## Table of formation energy and mean nearest-neighbour distance for crystals of space group C2/m that contain oxygen

Here we look at 11 crystals of space group C2/m that contain oxygen. Their formation energy and mean nearest-neighbour distance were calculated in CP2K with PBEsol, and the table below shows the results.

```
crystal     formation energy (eV/atom)  mean nearest-neighbour distance (Å)
Y2Ge2O7                          -2.61                                 1.86
Lu4TiSe4O4                       -2.64                                 2.30
W2S3O3                           -1.16                                 2.00
In3Ag5O4                         -0.28                                 2.29
HfTi2WO8                         -2.94                                 1.97
HfTi3O8                          -3.25                                 1.96
TaNb3O8                          -2.64                                 2.01
Ga2O3                            -1.89                                 1.88
TiRuBi2O6                        -1.41                                 2.07
MgTa2O6                          -2.93                                 1.88
LuScO3                           -3.56                                 2.12
```

The formation energy is highest for In3Ag5O4, at -0.28 eV/atom, and lowest for LuScO3, at -3.56 eV/atom. A plot of the formation energy against the mean nearest-neighbour distance would show the points scattered without a clear trend. Compare Lu4TiSe4O4 and In3Ag5O4: their mean nearest-neighbour distance is almost the same (2.30 Å and 2.29 Å), but their formation energy clearly differs, -2.64 eV/atom against -0.28 eV/atom.